We compute the volume per atom, formation energy and density of 8 crystals that contain silicon with r2SCAN, using VASP 6.6.1, and collect the results in the table. The mean atomic mass does not come from the calculations but follows from the formula.

```
crystal     structure  mean atomic mass (u)  volume per atom (Å³)  formation energy (eV/atom)  density (g/cm³)
NbWSiGe          Pmm2                 94.37                 15.89                       -0.08             9.86
NbW2Si4Ge2       C2/m                 79.80                 14.32                       -0.22             9.26
W2MoSi5Ge          Cm                 75.19                 13.69                       -0.28             9.12
ZrWSi4             P2                 64.57                 14.81                       -0.36             7.24
TiWSi4           Amm2                 57.34                 13.93                       -0.17             6.83
Si3Ge3Sn2        P3m1                 67.45                 24.59                        0.10             4.55
Si3Ge4Sn           Cm                 61.69                 22.97                        0.08             4.46
SiGeSn2S8        Pmmm                 49.55                 21.36                       -0.20             3.85
```

At 24.59 Å³, the volume per atom of Si3Ge3Sn2 exceeds that of every other crystal here, and at 13.69 Å³, the volume per atom of W2MoSi5Ge falls below all the rest. Crystals with a higher formation energy mostly have a larger volume per atom as well. TiWSi4 and ZrWSi4 run against this tendency: TiWSi4 has the higher formation energy of the two (-0.17 eV/atom against -0.36 eV/atom), yet its volume per atom, 13.93 Å³, is smaller than that of ZrWSi4, 14.81 Å³. Splitting the table, we find a mean volume per atom of 22.97 Å³ for the 3 crystals that contain tin and of 14.53 Å³ for all others.